Mean nearest-neighbour distance, density of states near the Fermi level and band gap of crystals of four elements

The mean nearest-neighbour distance, density of states near the Fermi level and band gap of 8 crystals of four elements were computed at the PW91 level with VASP. The table below collects the results.

\begin{tabular}{lrrr}
\hline
crystal & mean nearest-neighbour distance (Å) & DOS within 0.2 eV of the Fermi level (states/eV per atom) & band gap (eV) \\
\hline
Zn4SnTe4Se (P4mm) & 2.8268 & 0.337 & 0.000 \\
Nb2VSi5Ge (I4mm) & 2.6451 & 0.356 & 0.000 \\
VMo2Si5Ge (I4mm) & 2.6016 & 0.282 & 0.000 \\
TiNbSi2Ge2 (F222) & 2.5966 & 0.301 & 0.000 \\
NbAlW3N5 (P3m1) & 2.1693 & 0.411 & 0.000 \\
TiNbPb2O6 (P4/mmm) & 2.1527 & 0.258 & 0.000 \\
Sr2TiNbO6 (P4/mmm) & 2.1501 & 0.208 & 0.000 \\
VWCN (R3m) & 2.0745 & 0.464 & 0.000 \\
\hline
\end{tabular}

Of all entries, the mean nearest-neighbour distance of Zn4SnTe4Se was largest (2.8268 Å), and that of VWCN was smallest (2.0745 Å). Comparing mean nearest-neighbour distance with density of states near the Fermi level for these crystals gave no clear tendency in either direction. A similar mean nearest-neighbour distance did not mean a similar density of states near the Fermi level: NbAlW3N5 and TiNbPb2O6 had 2.1693 Å and 2.1527 Å, yet 0.411 states/eV per atom and 0.258 states/eV per atom.